The table below lists 14 crystals of space group Cm with their volume per atom and bulk modulus. All of these values come from MACE-MPA-0 calculations run in MACE.

| crystal | volume per atom (Å³) | bulk modulus (GPa) |
|---|---|---|
| Mg4Zn3HgTe6Se2 | 31.292 | 39.5 |
| MgZn2CdTe4 | 32.776 | 39.7 |
| Ga2In2Sb3P | 30.409 | 46.2 |
| Ga3InSb4 | 31.279 | 46.6 |
| Ga3InSb3P | 28.978 | 48.1 |
| ZnCdHg2S4 | 25.001 | 52.5 |
| Si11GeSn2C2 | 19.074 | 65.4 |
| Al2In3As3N2 | 20.152 | 77.7 |
| Al2InAsP2 | 23.322 | 82.1 |
| Mg2Zn3CdO6 | 12.996 | 112.1 |
| Al5Ni2CuPtIr | 14.407 | 140.4 |
| ZrHfTi2Si8 | 15.357 | 144.8 |
| ScAl3Ga2N6 | 11.545 | 162.9 |
| TaNb2AsP2 | 16.169 | 206.6 |

- If you sort by bulk modulus, the volume per atom tends to drop as you go along. It is a tendency, not a strict rule.
- One pair that breaks the pattern is TaNb2AsP2 and Mg2Zn3CdO6. The bulk modulus of TaNb2AsP2 is 206.6 GPa and that of Mg2Zn3CdO6 is 112.1 GPa, yet the volume per atom of TaNb2AsP2, 16.169 Å³, is larger than the 12.996 Å³ of Mg2Zn3CdO6.
- Comparing Al2InAsP2 with Si11GeSn2C2 likewise goes against the trend. With 82.1 GPa, Al2InAsP2 has a higher bulk modulus than Si11GeSn2C2 at 65.4 GPa, but Al2InAsP2 ends up with a volume per atom of 23.322 Å³, which is larger than the 19.074 Å³ we get for Si11GeSn2C2.